The table below lists the density and lattice parameter a of 7 crystals with the half-Heusler structure, calculated with r2SCAN in GPAW.

```
crystal  density (g/cm³)  a (Å)
HgHF               9.097  5.441
VFeSb              7.935  5.762
HfCoSi             9.193  5.767
NbFeBi            10.722  6.051
ScAuSi             7.646  6.167
ScTlGe             7.058  6.717
SrCuSb             5.833  6.774
```

A larger lattice parameter a tends to go with a lower density, although the relation is not strict. Compared with HgHF, NbFeBi has a larger lattice parameter a (6.051 Å versus 5.441 Å) but a higher density (10.722 g/cm³ versus 9.097 g/cm³), contrary to the general pattern. Among these crystals, NbFeBi shows the highest density (10.722 g/cm³), while SrCuSb shows the lowest (5.833 g/cm³).